In this experiment 6 point defects in crystals that contain magnesium were calculated with PBE in Quantum ESPRESSO, and their change in volume per atom, maximum atomic spin moment, distance to the site's neighbours and gap between filled and empty levels are set out below.

| crystal | crystal structure | defect | change in volume (%) | max. spin moment of an atom (μB) | mean distance to neighbours (Å) | gap between filled and empty levels (eV) |
|---|---|---|---|---|---|---|
| MgCO3 | R-3c | 25% B | 0.9 | 0.20 | 1.372 | 0.000 |
| Mg2GeSnO6 | R3 | Al-doped, cell of 40 atoms | -1.8 | 0.10 | 1.956 | 0.000 |
| MgZn5O6 | P3m1 | Cu-doped, cell of 36 atoms | -0.1 | 0.56 | 2.009 | 0.000 |
| MgGeO3 | C2/c | 12.5% Li | -0.1 | 0.22 | 2.144 | 0.023 |
| Mg2SiGeN4 | Pc | Bi-doped, cell of 32 atoms | 5.5 | 0.21 | 2.216 | 0.164 |
| CaMgF4 | Cmmm | Ag-doped, cell of 24 atoms | 3.7 | 0.55 | 2.299 | 0.683 |

The gap between filled and empty levels and the distance to the site's neighbours broadly go together: crystals whose gap between filled and empty levels is larger mostly have a larger distance to the site's neighbours.